Crystals of space group I-4m2 that contain phosphorus: minimum optical phonon frequency, Debye temperature and mean nearest-neighbour distance

Each of the 8 crystals of space group I-4m2 that contain phosphorus in this table has its minimum optical phonon frequency, Debye temperature and mean nearest-neighbour distance given, calculated with PBE in GPAW.

```
crystal    min. optical phonon at Γ (cm⁻¹)  elastic Debye temperature (K)  mean nearest-neighbour distance (Å)
Al3AsP2                                107                         474.03                                2.409
Al2GaAsP2                               95                         436.34                                2.410
In2BP3                                  54                         362.30                                2.328
Al2TlP3                                 65                         350.56                                2.431
AlIn2As2P                               59                         293.84                                2.540
AlIn2SbP2                               45                         279.87                                2.553
In3AsP2                                 54                         270.95                                2.597
In3Sb2P                                 38                         214.07                                2.739
```

The Debye temperature ranges from 214.07 K for In3Sb2P up to 474.03 K for Al3AsP2. Crystals with a larger mean nearest-neighbour distance mostly have a lower Debye temperature. Compare Al3AsP2 and In2BP3. The mean nearest-neighbour distance of Al3AsP2 is larger, 2.409 Å against 2.328 Å, but its Debye temperature is higher: 474.03 K against 362.30 K. Split the table: 5 crystals contain indium. Their mean Debye temperature is 284.21 K, against 420.31 K for the rest.